# Table of volume per atom, density and formation energy for crystals of space group Immm

For 12 crystals of space group Immm, the volume per atom, density and formation energy were calculated with PBEsol using GPAW 26.7.0, and the results are collected in the table below. Whether each of these crystals can be made is not something this type of calculation can establish, and some exist only on paper.

| crystal | volume per atom (Å³) | density (g/cm³) | formation energy (eV/atom) |
|---|---|---|---|
| CrB4 | 7.29 | 4.338 | -0.340 |
| V3B4 | 8.39 | 5.541 | -0.858 |
| Ti3V2N5 | 9.01 | 5.814 | -1.590 |
| Sc2Al2InN5 | 10.45 | 5.225 | -1.178 |
| HfW2GeO8 | 10.98 | 9.409 | -2.192 |
| CoPd2Si6 | 14.62 | 5.556 | -0.392 |
| Al3Si2 | 15.29 | 2.979 | 0.130 |
| Ti2Pt | 16.17 | 9.954 | -0.296 |
| Al3Ga2 | 16.77 | 4.363 | 0.010 |
| Li9BiSb2 | 17.67 | 4.032 | -0.622 |
| Au8S | 18.75 | 15.823 | 0.269 |
| Ge2SnTeSe2 | 24.60 | 6.181 | -0.217 |

No clear trend links the density to the volume per atom across this set. Dividing the mean atomic mass by the volume per atom gives the density. The factor 1.6605 converts from u per Å³ to g/cm³.